# Density and mean nearest-neighbour distance of crystals that contain arsenic

Calculated values of density and mean nearest-neighbour distance for 11 crystals that contain arsenic follow. Method: PET-MAD-S 1.6. Program: UPET. Mean atomic mass is derived from composition and is not a calculated result.

```
crystal	structure	density (g/cm³)	mean nearest-neighbour distance (Å)	mean atomic mass (u)
Ga6Sb3As2P	Cm	5.3	2.48	80.4
Al12SbAsP10	Amm2	2.7	2.39	34.6
Al6SbAs2P3	C2	3.2	2.43	43.9
Al4Sb2AsP	Pm	3.7	2.48	57.2
Ag4SbAs	P4mm	8.8	2.76	104.7
ZnPtAs2	R3m	7.8	2.40	102.6
Al2GaBiAs2	I-4m2	5.2	2.52	80.4
Ta2Nb2AsP3	C2	9.1	2.54	89.4
Ga3In2As4P	R3m	5.2	2.46	76.9
AlGa4AsN6	P3m1	5.4	1.94	38.7
Mg2AsTe2	P6_3/mmc	4.9	2.84	75.7
```

As a rule, the density is higher where the mean atomic mass is higher. The tendency fails for Mg2AsTe2 compared with AlGa4AsN6: mean atomic mass 75.7 u against 38.7 u, yet density 4.9 g/cm³ against 5.4 g/cm³, so its density is lower despite its higher mean atomic mass. Density is mean atomic mass over volume per atom. For Mg2AsTe2 the volume per atom is 25.5 Å³, for AlGa4AsN6 only 11.9 Å³, so Mg2AsTe2 is less dense despite its heavier atoms. The highest density belongs to Ta2Nb2AsP3 (9.1 g/cm³), the lowest density to Al12SbAsP10 (2.7 g/cm³).